The table below lists the net spin moment per atom, work function and density of states near the Fermi level of 10 films with (11-20) faces, all calculated with LDA in SIESTA 5.4.2. The crystal structures used here had been relaxed beforehand with PBE.

| crystal | crystal structure | film | net moment per atom (μB) | work function (eV) | DOS within 0.2 eV of the Fermi level (states/eV per atom) |
|---|---|---|---|---|---|
| FePd(11-20) | R-3m | 9.5 Å | 1.629 | 4.5 | 0.930 |
| MnAlNi(11-20) | P6_3/mmc | 8.3 Å | 1.092 | 4.8 | 0.933 |
| FeNiPt(11-20) | P3m1 | 4.0 Å | 1.363 | 4.7 | 1.235 |
| Co2Pd(11-20) | CdI2 type | 3.9 Å | 1.353 | 4.6 | 1.298 |
| CoPd(11-20) | R-3m | 5.4 Å | 1.125 | 4.8 | 1.373 |
| FeNi2(11-20) | – | 8 Å, Fe at the surface | 1.438 | 3.8 | 1.448 |
| CoNi2(11-20) | – | 8 Å, Co at the surface | 1.033 | 4.3 | 1.679 |
| Ni2Cu(11-20) | CdI2 type | 5.0 Å | 0.381 | 4.4 | 1.838 |
| Ni(11-20) | – | 8 Å, Ni at the surface | 0.680 | 4.4 | 1.910 |
| Ni2Pd(11-20) | – | 8 Å, Pd at the surface | 0.588 | 5.1 | 1.994 |

The density of states near the Fermi level and the net spin moment per atom run roughly against each other: a higher density of states near the Fermi level usually comes with a smaller net spin moment per atom. FeNi2(11-20) and MnAlNi(11-20) go against this trend. FeNi2(11-20) has the higher density of states near the Fermi level of the two (1.448 states/eV per atom against 0.933 states/eV per atom), yet its net spin moment per atom, 1.438 μB, is larger than that of MnAlNi(11-20), 1.092 μB.

The 3 crystals that contain iron have a mean net spin moment per atom of 1.477 μB, compared with 0.893 μB for the rest. The net spin moment per atom ranges from 0.381 μB for Ni2Cu(11-20) to 1.629 μB for FePd(11-20).